## Numerical results for crystals of four elements: mean nearest-neighbour distance, density and formation energy

The following table holds the mean nearest-neighbour distance, density and formation energy of 8 crystals of four elements. The values come from calculations in VASP with rev-vdW-DF2.

| crystal | mean nearest-neighbour distance (Å) | density (g/cm³) | formation energy (eV/atom) |
|---|---|---|---|
| AlIn2B3P6 (P-6) | 2.0102 | 3.18 | 0.2123 |
| ZnNiN2Cl2 (Amm2) | 1.9938 | 4.06 | 0.1770 |
| WMo2SnTe8 (P3m1) | 2.8369 | 7.91 | -0.1112 |
| GeSnSe3S (Pm) | 2.5726 | 5.37 | -0.2506 |
| SnPbTeSe2 (R3m) | 2.8745 | 6.98 | -0.2846 |
| GeSn4Se8S2 (P3m1) | 2.6837 | 5.54 | -0.3071 |
| Ta2Mo2Te7Se (P3m1) | 2.7347 | 8.27 | -0.3369 |
| CdPb5Se2S4 (Amm2) | 2.7449 | 7.58 | -0.5249 |

As a tendency, the crystals with the larger mean nearest-neighbour distances also have the higher densities. The tendency does not hold for SnPbTeSe2 compared with Ta2Mo2Te7Se. Although the mean nearest-neighbour distance of SnPbTeSe2 is larger, at 2.8745 Å against 2.7347 Å, its density of 6.98 g/cm³ is lower than the 8.27 g/cm³ of Ta2Mo2Te7Se. The mean nearest-neighbour distance ranges from 1.9938 Å for ZnNiN2Cl2 to 2.8745 Å for SnPbTeSe2.